The following entries cover 8 crystals that contain tin. Their densities of states near the Fermi level are calculated values, obtained with r2SCAN in VASP 6.6.1. All structures used here had first been relaxed with PBE. The mean atomic mass is not a calculated result but follows directly from the formula.

| crystal | structure | mean atomic mass (u) | DOS within 0.2 eV of the Fermi level (states/eV per atom) |
|---|---|---|---|
| SiSnPb | Cm | 118.0 | 0.090 |
| Cd3Sn3B2C2 | P-6m2 | 73.9 | 0.219 |
| RuSnPb2O6 | P4/mmm | 73.0 | 0.220 |
| SnC6 | P6/mmm | 27.3 | 0.236 |
| LiAgSn | P6_3/mmc | 77.8 | 0.289 |
| CuAuSn2 | Pmma | 124.5 | 0.344 |
| NiPtSn2 | P-3m1 | 122.8 | 0.426 |
| Mg2Ni2Sn | P4/mbm | 56.9 | 0.579 |

Sorting the crystals by mean atomic mass leaves the density of states near the Fermi level without any clear pattern. At one end of the range stands Mg2Ni2Sn, with a density of states near the Fermi level of 0.579 states/eV per atom. At the other stands SiSnPb, with 0.090 states/eV per atom.